I calculated the Grüneisen parameter, Poisson's ratio, lattice parameter b and maximum zone-centre phonon frequency without LO shift of 9 crystals of space group Pnma that contain silicon with PET-OMAD-S, using UPET, and put the results in the table below.

```
crystal  Grüneisen parameter at 300 K  Poisson's ratio  b (Å)  max. phonon at Γ, no LO shift (cm⁻¹)
Sr2Si                           1.111            0.205  5.099                                247.65
Ca2Si                           1.415            0.242  4.784                                262.30
TiCoSi                          1.493            0.275  3.678                                449.69
LaSi                            1.574            0.293  3.988                                313.11
TiPtSi                          1.933            0.293  3.783                                435.74
PdSi                            1.948            0.331  3.426                                381.73
ZrPtSi                          1.966            0.277  3.888                                371.64
NbPdSi                          2.100            0.316  3.762                                378.49
TaPtSi                          2.363            0.354  3.807                                408.92
```

Crystals with a higher maximum zone-centre phonon frequency without LO shift mostly have a smaller lattice parameter b, though not in every case. I'd point to TiPtSi and PdSi as one exception. The maximum zone-centre phonon frequency without LO shift is 435.74 cm⁻¹ for TiPtSi and 381.73 cm⁻¹ for PdSi, while the lattice parameter b is 3.783 Å for TiPtSi and 3.426 Å for PdSi, so the lattice parameter b of TiPtSi is larger despite its higher maximum zone-centre phonon frequency without LO shift.